What follows are the calculated c-axis Drude plasma energy and bulk modulus of 12 crystals that contain germanium. The method was PBEsol, and the program was the unnamed code.

| crystal | structure | c-axis Drude plasma energy (eV) | bulk modulus (GPa) |
|---|---|---|---|
| TaWGe4 | P4/mmm | 2.771 | 178 |
| LaCd2Ge2 | P-3m1 | 4.846 | 66 |
| SrCuAuGe2 | I-4m2 | 6.727 | 82 |
| HfVGe2 | P4/mmm | 3.664 | 118 |
| WMoSiGe | P3m1 | 4.199 | 215 |
| HfTiGe2 | P4/mmm | 2.466 | 120 |
| Pt4SiGe | P4/mmm | 8.973 | 213 |
| WGeC2 | R3m | 3.412 | 204 |
| Pd4SiGe | P4/mmm | 8.407 | 169 |
| V2GeC | R3m | 3.458 | 203 |
| SrCuPdGe2 | I-4m2 | 6.103 | 86 |
| WSiGe | P4/nmm | 3.136 | 208 |

Of all the crystals here, Pt4SiGe has the highest c-axis Drude plasma energy, at 8.973 eV. HfTiGe2 has the lowest, at 2.466 eV. There is no clear link between the c-axis Drude plasma energy and the bulk modulus in these crystals. Crystals that contain tungsten number 4 here. They have a mean c-axis Drude plasma energy of 3.380 eV, while the others have one of 5.580 eV.